The table below lists elastic constant C13 and shear modulus for 12 crystals that contain hafnium, all calculated at the rev-vdW-DF2 level with CP2K.

```
crystal           C13 (GPa)  shear modulus (GPa)
HfSeS (P-3m1)          9.53                25.99
ZrHfSe2S2 (P3m1)      10.77                26.67
CaHfAs2 (R-3m)        48.64                50.74
HfO2 (CdI2 type)      14.02                51.29
HfMoS4 (P-6m2)        12.08                26.81
HfTaGe2 (P4/mmm)      36.95                60.51
HfTaC2 (P4/mmm)      119.20               220.42
Hf3TiTe8 (R-3m)       12.11                14.59
HfSeS (R3m)           11.88                21.68
HfSnS4 (P3m1)         11.61                22.45
HfTiN2 (P4/mmm)      112.02               176.71
HfTaSe4 (P-6m2)       10.29                24.80
```

Looking across the table, elastic constant C13 and shear modulus tend to rise together, although the trend is not strict. For Hf3TiTe8 and HfSeS (P-3m1), things go the other way: Hf3TiTe8 leads in elastic constant C13 with 12.11 GPa against 9.53 GPa, but its shear modulus is lower, at 14.59 GPa compared with 25.99 GPa.

Another exception concerns HfSeS (R3m) and ZrHfSe2S2. With 11.88 GPa against 10.77 GPa, HfSeS (R3m) has the higher elastic constant C13 of the two, but its shear modulus (21.68 GPa) is lower than that of ZrHfSe2S2 (26.67 GPa). For shear modulus, the range runs from 14.59 GPa for Hf3TiTe8 up to 220.42 GPa for HfTaC2.